# Computed minimum direct gap and effective electron mass for a set of crystals that contain oxygen

I calculated the minimum direct gap and effective electron mass of 11 crystals that contain oxygen with rSCAN, using VASP 6.6.1, and the values are collected below. The crystal structures had been relaxed with PBEsol before these calculations.

```
crystal    structure  minimum direct gap (eV)  electron mass (mₑ)
Sr2TiPbO6       I4/m                    2.143                0.39
Sr2ZrHfO6       Pmm2                    4.431                0.60
La5YO9            R3                    4.413                1.19
SrCO3           Pnma                    5.004                1.00
Sc2GaInO6      P-3m1                    2.773                0.32
CaLiSiHO4       P2_1                    5.926                0.50
BaSrHf2O6     P4/mmm                    4.532                0.48
SiSn3O8         Immm                    2.078                0.24
Sr2GaSbO6      Fm-3m                    1.755                0.22
Si2GeSnO8       Cmm2                    3.157                0.33
ScAl2BiO6      P-3m1                    2.937                0.46
```

In general, where the minimum direct gap is larger, the effective electron mass tends to be larger too. This does not hold for CaLiSiHO4 and La5YO9. With 5.926 eV against 4.413 eV, CaLiSiHO4 has the larger minimum direct gap, yet its effective electron mass is smaller: 0.50 mₑ against 1.19 mₑ. CaLiSiHO4 has the largest minimum direct gap in the table (5.926 eV), and Sr2GaSbO6 has the smallest minimum direct gap (1.755 eV).